Calculations with SevenNet-l3i5 in SevenNet gave the formation energy and mean nearest-neighbour distance of the 14 crystals of space group C2/m that contain tin shown below.

```
crystal     formation energy (eV/atom)  mean nearest-neighbour distance (Å)
InSn                            0.0197                                 3.32
NiCuAg2Sn4                     -0.0583                                 2.65
CoRu5Sn6                       -0.1107                                 2.67
Sn2Te5                         -0.1153                                 2.95
CuAu3Sn4                       -0.1494                                 2.77
NiCuAu2Sn4                     -0.1689                                 2.65
Na6ZnSn2                       -0.1855                                 3.01
Ni3Sn4                         -0.2400                                 2.61
SnPb5Se2S4                     -0.5225                                 3.00
Ge3SnO8                        -1.5845                                 1.92
MgSnO3                         -2.0147                                 2.03
MgAl4SnO8                      -2.4039                                 1.91
Sr2NbSnO6                      -2.4580                                 2.16
Sr2TiSnO6                      -2.6787                                 2.10
```

- The mean nearest-neighbour distance and the formation energy broadly increase together across the table.
- Compare Na6ZnSn2 and NiCuAg2Sn4. The mean nearest-neighbour distance is larger for Na6ZnSn2 (3.01 Å) than for NiCuAg2Sn4 (2.65 Å), while the formation energy is lower for Na6ZnSn2 (-0.1855 eV/atom) than for NiCuAg2Sn4 (-0.0583 eV/atom).
- Another case concerns SnPb5Se2S4 and CoRu5Sn6. The mean nearest-neighbour distance is larger for SnPb5Se2S4 (3.00 Å versus 2.67 Å), and yet the formation energy of SnPb5Se2S4 (-0.5225 eV/atom) is lower than that of CoRu5Sn6 (-0.1107 eV/atom).